Point defects in crystals that contain iron: calculated distance to the site's neighbours and density of states near the Fermi level

For each of 9 point defects in crystals that contain iron, the distance to the site's neighbours and density of states near the Fermi level were calculated using PBEsol as implemented in VASP, and the results are collected in the following table.

```
crystal,crystal structure,defect,mean distance to neighbours (Å),DOS within 0.4 eV of the Fermi level (states/eV per atom)
LuFe2,cubic Laves,25% Ta,2.89,0.870
Fe2AsCl,–,"11.1% Te, sheet",2.51,0.589
FeNi3,Cmmm,16.7% Cu,2.47,1.014
LiFeP,P4/nmm,12.5% Cd,2.76,0.436
RbFe2As2,I4/mmm,"K-doped, cell of 25 atoms",3.72,0.780
Fe7CoNi6,P4/mmm,8.33% Cu,2.50,0.947
Fe4N,Pm-3m,25% O,1.89,1.032
FeNi4Pt,P3m1,25% Li,2.58,0.932
FeNi,C2,16.7% Co,2.47,1.022
```

In most cases, a crystal whose distance to the site's neighbours is larger has a density of states near the Fermi level that is lower. The trend does not hold for LuFe2 with 25% Ta and Fe2AsCl with 11.1% Te. The distance to the site's neighbours is larger for LuFe2 with 25% Ta (2.89 Å) than for Fe2AsCl with 11.1% Te (2.51 Å), but the density of states near the Fermi level of LuFe2 with 25% Ta, 0.870 states/eV per atom, is higher than the 0.589 states/eV per atom of Fe2AsCl with 11.1% Te. The density of states near the Fermi level ranges from 0.436 states/eV per atom for LiFeP with 12.5% Cd to 1.032 states/eV per atom for Fe4N with 25% O. Taking the 4 entries that contain nickel separately, we obtain a mean density of states near the Fermi level of 0.979 states/eV per atom, against 0.741 states/eV per atom for the rest of the table.